Crystals that contain silicon: Fermi velocity, density of states near the Fermi level, density and mean nearest-neighbour distance

The following table gives Fermi velocity, density of states near the Fermi level, density and mean nearest-neighbour distance for 6 crystals that contain silicon. These are calculated values, obtained with the unnamed plane-wave code at the r2SCAN level.

```
crystal  structure  mean Fermi velocity (×10⁵ m/s)  DOS within 0.2 eV of the Fermi level (states/eV per atom)  density (g/cm³)  mean nearest-neighbour distance (Å)
ThSi      P6_3/mmc                            3.30                                                       0.21             6.38                               2.9395
Fe2CoSi      F-43m                            3.85                                                       0.52             7.66                               2.4099
ZrHfSiC     P4/mmm                            4.99                                                       0.15             8.00                               2.5162
HfSi2       P6/mmm                            7.85                                                       0.49             8.04                               2.5118
SiGe         I-4m2                           13.63                                                       0.34             4.95                               2.5694
Si3Sn       I4/mmm                           14.25                                                       0.48             4.69                               2.8615
```

- The density ranges from 4.69 g/cm³ for Si3Sn to 8.04 g/cm³ for HfSi2.
- A larger mean nearest-neighbour distance tends to go with a lower density, although not in every case.
- ThSi and SiGe are an exception: the mean nearest-neighbour distance of ThSi is larger (2.9395 Å against 2.5694 Å), but its density of 6.38 g/cm³ is higher than that of SiGe (4.95 g/cm³).